The table lists the electron affinity and band gap of 11 films that contain zirconium, calculated with PBEsol in the unnamed plane-wave code.

| crystal | crystal structure | film | electron affinity (eV) | band gap (eV) |
|---|---|---|---|---|
| ZrS2(001) | P2_1/c | 15.6 Å | 4.550 | 0.9 |
| ZrSeO(001) | P2_13 | 8.7 Å | 3.184 | 1.4 |
| CaZrS3(010) | Pnma | 5.5 Å | 4.389 | 1.7 |
| ZrTiO4(001) | P2/c | 12.7 Å | 3.865 | 2.3 |
| ZrHf3O8(100) | Cmmm | 10.3 Å | 4.400 | 2.6 |
| Sr2ZrTiO6(100) | I4/m | 11.2 Å | 3.147 | 3.0 |
| ScZrTaO6(100) | P4_2nm | 7.2 Å | 4.271 | 3.3 |
| ZrGe2O6(11-20) | P-31m | 9.8 Å | 4.006 | 3.5 |
| ZrO2(101) | P4_2/nmc | 8.8 Å | 3.167 | 3.6 |
| Sr2ZrHfO6(100) | I4/m | 8.6 Å | 2.209 | 3.7 |
| ZrHfO4(100) | I-4m2 | 4.0 Å | 2.875 | 4.5 |

A larger electron affinity generally goes with a smaller band gap. Compare ZrHf3O8(100) and ZrSeO(001). The electron affinity is larger for ZrHf3O8(100) (4.400 eV) than for ZrSeO(001) (3.184 eV), while the band gap is larger for ZrHf3O8(100) (2.6 eV) than for ZrSeO(001) (1.4 eV).

Another case concerns ScZrTaO6(100) and ZrTiO4(001). The electron affinity is larger for ScZrTaO6(100) (4.271 eV versus 3.865 eV), and yet the band gap of ScZrTaO6(100) (3.3 eV) is larger than that of ZrTiO4(001) (2.3 eV). The 3 crystals that contain hafnium have a mean electron affinity of 3.161 eV, against 3.822 eV for the others. With almost equal electron affinities, 3.184 eV for ZrSeO(001) and 3.167 eV for ZrO2(101), the two crystals still differ markedly in band gap: 1.4 eV against 3.6 eV. No crystal in the table exceeds the electron affinity of ZrS2(001), which is 4.550 eV. None falls below that of Sr2ZrHfO6(100), which is 2.209 eV.